This table summarizes maximum shift of a host atom, outward shift of the neighbours and defect formation energy of 10 silicon vacancies, as computed at the PET-MAD-S 1.6 level with UPET.

```
crystal,crystal structure,defect,max. shift of a host atom (Å),mean outward shift of neighbours (Å),defect formation energy (eV)
HfTiSi4,F222,"Si vacancy (10-fold site), cell of 35 atoms",0.08,0.001,1.90
ZrHfTi2Si8,Amm2,"Si vacancy (site 6 of 6), cell of 35 atoms",0.10,-0.007,1.58
NiSi,P2_13,"Si vacancy, cell of 31 atoms",0.11,0.061,-0.93
PdPt5Si5Ge,P4mm,"Si vacancy (site 3 of 5), cell of 47 atoms",0.18,0.136,0.43
TaW3Si8,Pmmm,"Si vacancy (next to 5 Si, 1 Ta and 4 W), cell of 23 atoms",0.18,-0.019,2.16
Si5Ge3,Amm2,"Si vacancy (next to 4 Ge), cell of 31 atoms",0.33,-0.272,3.01
Si2Sn,Imm2,"Si vacancy (next to 1 Si and 3 Sn), cell of 29 atoms",0.44,-0.306,2.26
Si15C,Amm2,"Si vacancy (site 8 of 11), cell of 31 atoms",0.56,0.165,3.30
Si2Ge,C2/m,"Si vacancy (next to 2 Ge and 2 Si), −3% biaxial strain in the (001) plane, cell of 35 atoms",0.59,-0.356,2.85
Si7C,C2/m,"Si vacancy (site 5 of 7), cell of 31 atoms",2.09,-0.534,2.79
```

Where the maximum shift of a host atom is larger, the defect formation energy is usually higher too. For the Si vacancy in NiSi and the Si vacancy in HfTiSi4, the trend is reversed: 0.11 Å against 0.08 Å in maximum shift of a host atom, but -0.93 eV against 1.90 eV in defect formation energy, so the defect formation energy of the Si vacancy in NiSi is lower.